## Formation energy and density of states near the Fermi level of crystals of space group Cmmm

For 10 crystals of space group Cmmm, formation energy and density of states near the Fermi level as calculated with PBE using GPAW. Mean atomic mass: from the formula, not from the calculations.

| crystal | formation energy (eV/atom) | mean atomic mass (u) | DOS within 0.2 eV of the Fermi level (states/eV per atom) |
|---|---|---|---|
| Al3PtRh2 | -1.00 | 80 | 0.268 |
| Al3Rh2Ru | -0.96 | 65 | 0.223 |
| HfSi | -0.45 | 103 | 0.488 |
| PtSO | -0.15 | 81 | 0.640 |
| CaLiCu4 | -0.12 | 50 | 0.396 |
| TiW5 | -0.06 | 161 | 0.489 |
| AlCoCu2 | -0.05 | 53 | 0.597 |
| GeSnSe4 | -0.03 | 85 | 0.447 |
| Fe3Co2Pd | 0.02 | 65 | 0.973 |
| NiPtRu2 | 0.15 | 114 | 1.588 |

The highest formation energy belongs to NiPtRu2 at 0.15 eV/atom, the lowest formation energy to Al3PtRh2 at -1.00 eV/atom. Crystals with a higher formation energy mostly have a higher density of states near the Fermi level. Against the trend, GeSnSe4 has a higher formation energy than PtSO, -0.03 eV/atom against -0.15 eV/atom, while its density of states near the Fermi level of 0.447 states/eV per atom is lower than the 0.640 states/eV per atom of PtSO.